Listed in the table are the outward shift of the neighbours and defect formation energy of 15 point defects in crystals that contain carbon, computed with PBEsol using the GPAW 26.7.0 code.

\begin{tabular}{lrrrr}
\hline
crystal & crystal structure & defect & mean outward shift of neighbours (Å) & defect formation energy (eV) \\
\hline
Si2GeC & P1 & C vacancy (site 2 of 3), cell of 35 atoms & -0.1 & 1.4 \\
Si5Ge2C & Pmm2 & C vacancy, cell of 31 atoms & -0.1 & 0.6 \\
La2CCl & R-3m & Cl vacancy, cell of 27 atoms & 0.0 & 4.3 \\
ScAl3C3 & P6\_3/mmc & Al vacancy (3-fold site), cell of 41 atoms & 0.0 & 5.8 \\
NbWC2 & P-6m2 & W vacancy, cell of 31 atoms & 0.0 & 3.0 \\
Ca3Zr3Sn2C2 & P-4m2 & Sn-on-Zr antisite (site 2 of 2), cell of 30 atoms & 0.0 & 1.7 \\
Y3InC & Pm-3m & Y-on-In antisite, cell of 35 atoms & 0.1 & 3.8 \\
Si5GeSnC5 & Cm & Ge-on-Si antisite (next to 3 C and 1 Ge), cell of 36 atoms & 0.1 & 0.7 \\
ZrHf3C4 & Cmmm & Zr vacancy, cell of 31 atoms & 0.1 & 9.6 \\
CrMoC2 & P6\_3/mmc & Cr vacancy, cell of 31 atoms & 0.1 & 6.0 \\
TaSiC2 & P6\_3mc & Ta-on-Si antisite, cell of 32 atoms & 0.1 & 0.4 \\
ZrTa3C4 & Pm-3m & C vacancy (next to 6 Ta), cell of 31 atoms & 0.1 & 0.2 \\
Na4CaCS & P-6m2 & Ca vacancy, cell of 27 atoms & 0.2 & 0.7 \\
SiC & P6\_3mc & Si vacancy (site 2 of 3), cell of 47 atoms & 0.3 & 6.8 \\
Ga2CS & R3m & Ga vacancy (3-fold site), cell of 27 atoms & 0.3 & 5.1 \\
\hline
\end{tabular}

The defect formation energy and the outward shift of the neighbours seem to vary independently in this set of crystals, with no clear pattern linking them. We treat every defect as neutral, and the defect energies assume that atoms are exchanged with the pure elements.